The table contains 10 crystals that contain scandium. For each crystal it shows the effective hole mass and band gap, calculated with PBEsol in SIESTA. The structures used here are not relaxed with the same method. They were relaxed earlier with r2SCAN.

| crystal | structure | hole mass (mₑ) | band gap (eV) |
|---|---|---|---|
| Sc3GaN4 | C2/c | 0.484 | 0.58 |
| ScAlIn2N4 | I-4m2 | 0.836 | 0.78 |
| Sc3AlN4 | Pm | 0.394 | 0.90 |
| Sc3InN4 | C2/c | 0.531 | 0.95 |
| Sc3Al2InN6 | P1 | 0.575 | 1.33 |
| Sc2GaIn3N6 | Cm | 0.943 | 1.34 |
| ScGaO3 | R3m | 0.644 | 2.01 |
| ScAlGa2O6 | P-6m2 | 0.701 | 2.57 |
| YSc3Al2O9 | P3m1 | 2.381 | 2.82 |
| YScTaNbO8 | P2 | 2.034 | 3.60 |

When the crystals are compared by band gap, those with a larger band gap mostly also have a larger effective hole mass. The tendency does not hold for Sc3Al2InN6 and ScAlIn2N4. For Sc3Al2InN6, the band gap is 1.33 eV and the effective hole mass is 0.575 mₑ. For ScAlIn2N4, they are 0.78 eV and 0.836 mₑ. So Sc3Al2InN6 has the larger band gap but the smaller effective hole mass.